### Mean nearest-neighbour distance, bulk modulus and elastic constant C11 across crystals of three elements

UPET calculations at the PET-OMat-S level gave the mean nearest-neighbour distance, bulk modulus and elastic constant C11 of the 9 crystals of three elements listed here. No calculation enters the mean atomic mass, which follows from the formula.

| crystal | structure | mean nearest-neighbour distance (Å) | bulk modulus (GPa) | mean atomic mass (u) | C11 (GPa) |
|---|---|---|---|---|---|
| VTlO3 | R-3 | 1.8167 | 9.0 | 60.66 | 19.73 |
| MgCd4Te5 | I-4m2 | 2.8544 | 34.4 | 111.19 | 55.22 |
| LaPtBi | half-Heusler | 3.0179 | 78.0 | 180.99 | 136.81 |
| Si2PbC3 | I-4m2 | 1.9740 | 162.7 | 49.90 | 359.85 |
| Fe2PdPt | P4mm | 2.5827 | 166.8 | 103.30 | 240.97 |
| Ni3Pt3Sn2 | P-4m2 | 2.7285 | 178.4 | 124.84 | 237.00 |
| Al2NiO4 | spinel | 1.9381 | 186.3 | 25.24 | 246.38 |
| NbRu2Mo | P4mm | 2.6048 | 216.1 | 97.75 | 263.24 |
| GaCuRe2 | P4/mmm | 2.6033 | 229.2 | 126.42 | 243.40 |

The elastic constant C11 is highest for Si2PbC3 (359.85 GPa) and lowest for VTlO3 (19.73 GPa). Where the bulk modulus is higher, the elastic constant C11 is mostly higher as well. One exception: GaCuRe2 has a higher bulk modulus than Si2PbC3 (229.2 GPa against 162.7 GPa), while its elastic constant C11 is lower (243.40 GPa against 359.85 GPa).